Calculated volume per atom and density of crystals that contain nitrogen

Using the chgnet package with CHGNet 0.3.0, volume per atom and density were computed for 9 crystals that contain nitrogen, and these values make up the table below. Unlike the other columns, the mean atomic mass comes from the chemical formula, not from the calculations.

\begin{tabular}{lrrrr}
\hline
crystal & structure & volume per atom (Å³) & mean atomic mass (u) & density (g/cm³) \\
\hline
Ti2AlN & P6\_3/mmc & 13.23 & 34.2 & 4.3 \\
AlN & P6\_3/mmc & 9.87 & 20.5 & 3.4 \\
ZnGeN2 & Pna2\_1 & 11.68 & 41.5 & 5.9 \\
Ti3CrCN3 & Cm & 9.44 & 31.2 & 5.5 \\
Lu3InN & Pm-3m & 20.60 & 130.7 & 10.5 \\
Ti2VCN2 & C2/m & 9.48 & 31.1 & 5.5 \\
Ti5NbN6 & C2/m & 9.84 & 34.7 & 5.9 \\
Hf2CN & R-3m & 12.11 & 95.7 & 13.1 \\
Fe3NiN & Pm-3m & 10.55 & 48.0 & 7.6 \\
\hline
\end{tabular}

Mean atomic mass and volume per atom tend to move together here, a higher mean atomic mass mostly coming with a larger volume per atom. Fe3NiN runs against this trend. Its mean atomic mass is higher than that of Ti2AlN (48.0 u against 34.2 u), yet its volume per atom is smaller (10.55 Å³ against 13.23 Å³). Of all entries, Lu3InN shows the largest volume per atom (20.60 Å³), while Ti3CrCN3 shows the smallest (9.44 Å³).